Calculated surface energy, band gap and density of states near the Fermi level of films that contain gallium

For 11 films that contain gallium we compute the surface energy, band gap and density of states near the Fermi level with PBE in GPAW 26.7.0. The table gives the values.

```
crystal        crystal structure    film  surface energy (J/m²)  band gap (eV)  DOS within 0.2 eV of the Fermi level (states/eV per atom)
Ti2GaSi(010)              Pmc2_1   5.1 Å                   1.97           0.00                                                      1.153
GaFe3(111)            Cu3Au type   6.3 Å                   1.88           0.00                                                      1.097
Ti2AlGa(110)                Pmmm  11.6 Å                   1.62           0.00                                                      1.110
GaCo(110)              CsCl type  16.3 Å                   1.38           0.00                                                      0.606
YGa2Pt2(100)              I4/mmm   6.2 Å                   1.34           0.00                                                      0.801
Ga2Co(001)                P4/mmm  22.8 Å                   1.11           0.00                                                      0.541
MnGaGe(100)               P4/nmm   7.9 Å                   1.08           0.00                                                      0.524
GaAu(001)                   Pnma   6.5 Å                   0.69           0.00                                                      0.351
SrGa2In2(010)               Imm2   4.9 Å                   0.51           0.00                                                      0.640
GaSn(10-10)            NiAs type  15.3 Å                   0.40           0.00                                                      0.398
GaSb(100)                  I-4m2  16.6 Å                   0.32           0.00                                                      0.437
```

- The table shows a tendency for the surface energy to increase with the density of states near the Fermi level.
- A case that does not fit is the comparison of SrGa2In2(010) (density of states near the Fermi level 0.640 states/eV per atom, surface energy 0.51 J/m²) with Ga2Co(001) (density of states near the Fermi level 0.541 states/eV per atom, surface energy 1.11 J/m²), where the higher density of states near the Fermi level is accompanied by a lower surface energy.
- A further exception appears for GaSb(100) and GaAu(001). Although GaSb(100) has the higher density of states near the Fermi level, with 0.437 states/eV per atom against 0.351 states/eV per atom for GaAu(001), the calculation gives GaSb(100) a surface energy of 0.32 J/m², which is lower than the 0.69 J/m² of GaAu(001).
- Among the crystals, Ti2GaSi(010) reaches the highest surface energy with 1.97 J/m², while GaSb(100) shows the lowest surface energy with 0.32 J/m².